The effective electron mass, minimum direct gap, formation energy and volume per atom in this table were calculated for 9 crystals of three elements with r2SCAN. The calculations were run in GPAW.

| crystal | structure | electron mass (mₑ) | minimum direct gap (eV) | formation energy (eV/atom) | volume per atom (Å³) |
|---|---|---|---|---|---|
| AlInAs2 | P-4m2 | 0.1 | 1.2 | -0.504 | 25.49 |
| CaBe2P2 | P-3m1 | 0.4 | 1.8 | -0.860 | 16.11 |
| Rb2SnBr6 | Fm-3m | 0.4 | 1.7 | -1.530 | 34.51 |
| SrMgSe2 | P4/mmm | 0.2 | 1.6 | -1.748 | 26.41 |
| CaZnO2 | Cmmm | 0.4 | 2.3 | -2.259 | 15.11 |
| Si2SnO6 | C2 | 0.6 | 4.4 | -2.444 | 14.01 |
| ScTaO4 | Cmc2_1 | 2.1 | 4.1 | -3.335 | 12.64 |
| Zr3SiO8 | Immm | 1.3 | 3.1 | -3.365 | 11.47 |
| LaAlO3 | cubic perovskite | 0.5 | 4.1 | -3.590 | 10.92 |

The minimum direct gap is largest for Si2SnO6 and smallest for AlInAs2, with values of 4.4 eV and 1.2 eV. Crystals with a larger effective electron mass mostly also have a larger minimum direct gap. Not every pair follows the pattern. For ScTaO4 and Si2SnO6, the effective electron masses are 2.1 mₑ and 0.6 mₑ, so ScTaO4 has the larger effective electron mass, yet the minimum direct gaps are 4.1 eV and 4.4 eV, and the minimum direct gap of ScTaO4 is the smaller one. Among the 5 crystals that contain oxygen, the minimum direct gap averages 3.6 eV, while the others average 1.6 eV.